The values of change in volume per atom and distance to the site's neighbours in this table are calculated, not measured. They come from PBE runs in GPAW for 8 potassium-doped crystals.

| crystal | crystal structure | defect | change in volume (%) | mean distance to neighbours (Å) |
|---|---|---|---|---|
| BaSi2 | CdI2 type | K-doped, cell of 27 atoms | 0.267 | 3.33 |
| CsPb2Br5 | I4/mcm | K-doped, cell of 32 atoms | -1.886 | 3.76 |
| RbCdF3 | cubic perovskite | K-doped, cell of 40 atoms | -0.291 | 3.15 |
| Ca2Ge | I4/mmm | K-doped, +1.5% biaxial strain in the (001) plane, cell of 24 atoms | 0.586 | 3.27 |
| Cs2TeCl6 | Fm-3m | K-doped, cell of 36 atoms | -1.587 | 3.73 |
| RbF | rock salt | K-doped, cell of 32 atoms | -0.933 | 2.79 |
| SrTiO3 | cubic perovskite | K-doped, cell of 35 atoms | 0.202 | 2.84 |
| CsHF2 | I4/mcm | K-doped, cell of 32 atoms | -3.290 | 2.94 |

- The change in volume per atom and the distance to the site's neighbours show no clear relation in this table.
- The mean change in volume per atom is -2.254 % for the 3 crystals that contain caesium. It is -0.034 % for the remaining ones.
- The change in volume per atom is largest for K-doped Ca2Ge, with 0.586 %. It is smallest for K-doped CsHF2, with -3.290 %.